## Crystals of space group P6_3/mmc that contain silicon: volume per atom and formation energy

For 10 crystals of space group P6_3/mmc that contain silicon we calculated the volume per atom and formation energy with PBEsol in VASP, and the results are gathered in the table below.

```
crystal  volume per atom (Å³)  formation energy (eV/atom)
CoNiSi                 10.445                      -0.532
GaSiN2                 11.253                      -0.019
Cr2AlSi                12.297                      -0.014
AgSi3                  15.643                       0.464
Pt2Si3                 15.800                      -0.592
RuSi                   16.602                       0.001
TiSi                   20.040                      -0.060
Ag2SiPb                21.518                       0.531
SrZnSi                 23.191                      -0.452
ZrSi                   23.926                      -0.241
```

ZrSi shows the largest volume per atom in this set, 23.926 Å³, and CoNiSi the smallest, 10.445 Å³. The formation energy does not follow the volume per atom in any recognisable pattern across this set.